### Outward shift of the neighbours and defect formation energy of point defects in crystals that contain tantalum

We calculated the outward shift of the neighbours and defect formation energy of 6 point defects in crystals that contain tantalum with PBEsol. The runs were done in Quantum ESPRESSO. The table shows the results.

<table>
<tr><th>crystal</th><th>crystal structure</th><th>defect</th><th>mean outward shift of neighbours (Å)</th><th>defect formation energy (eV)</th></tr>
<tr><td>K2TaNbO6</td><td>Fm-3m</td><td>Ta vacancy, cell of 39 atoms</td><td>0.12</td><td>17.9</td></tr>
<tr><td>TaNbN2</td><td>P-6m2</td><td>Nb vacancy, cell of 35 atoms</td><td>0.10</td><td>3.8</td></tr>
<tr><td>Hf2Ta3C5</td><td>C2/m</td><td>C vacancy (next to 3 Hf and 3 Ta), cell of 29 atoms</td><td>0.08</td><td>0.9</td></tr>
<tr><td>TaNbCo4</td><td>F-43m</td><td>Co-on-Nb antisite, cell of 24 atoms</td><td>-0.05</td><td>0.7</td></tr>
<tr><td>TiTaNbC3</td><td>Imm2</td><td>C vacancy (site 2 of 3), cell of 29 atoms</td><td>0.09</td><td>0.5</td></tr>
<tr><td>TaNb3N4</td><td>C2</td><td>Ta-on-Nb antisite (site 2 of 2), cell of 32 atoms</td><td>-0.01</td><td>0.0</td></tr>
</table>

Crystals with a larger outward shift of the neighbours mostly have a higher defect formation energy. One exception is the C vacancy in TiTaNbC3. It has a larger outward shift of the neighbours than the C vacancy in Hf2Ta3C5 (0.09 Å against 0.08 Å), but a lower defect formation energy (0.5 eV against 0.9 eV). The outward shift of the neighbours is largest for the Ta vacancy in K2TaNbO6 (0.12 Å) and smallest for the Co-on-Nb antisite in TaNbCo4 (-0.05 Å).

We treat neutral defects only. The energies assume exchange of atoms with the pure elements.